### Computed maximum atomic spin moment and maximum gap near the Fermi level of point defects in crystals that contain germanium

We report the maximum atomic spin moment and maximum gap near the Fermi level of 6 point defects in crystals that contain germanium. All values were computed with HSE06@PBE in GPAW 26.7.0. We used structures relaxed previously with r2SCAN.

| crystal | crystal structure | defect | max. spin moment of an atom (μB) | max. gap near the Fermi level (eV) |
|---|---|---|---|---|
| GeCS4 | I-4 | Sb-doped, cell of 30 atoms | 0.11 | 1.142 |
| SiGe3O8 | C2 | 16.7% Bi | 0.18 | 3.158 |
| Si5GeN8 | Pm | C-doped, cell of 28 atoms | 0.23 | 3.035 |
| Si2Ge3SnN8 | Pm | 6.25% C | 0.23 | 1.665 |
| Li2GeO3 | Cmc2_1 | Al-doped, cell of 36 atoms | 0.24 | 3.994 |
| HfGeO4 | I4_1/a | Ge vacancy, cell of 23 atoms | 0.45 | 3.414 |

A larger maximum atomic spin moment usually goes with a larger maximum gap near the Fermi level in this set. Compare Si2Ge3SnN8 with 6.25% C with SiGe3O8 with 16.7% Bi. The maximum atomic spin moment is larger for Si2Ge3SnN8 with 6.25% C (0.23 μB against 0.18 μB). The maximum gap near the Fermi level is smaller for Si2Ge3SnN8 with 6.25% C (1.665 eV against 3.158 eV). Al-doped Li2GeO3 has the largest maximum gap near the Fermi level in the table, at 3.994 eV. Sb-doped GeCS4 has the smallest, at 1.142 eV. The 3 crystals that contain oxygen have a mean maximum gap near the Fermi level of 3.522 eV. The remaining crystals average 1.947 eV.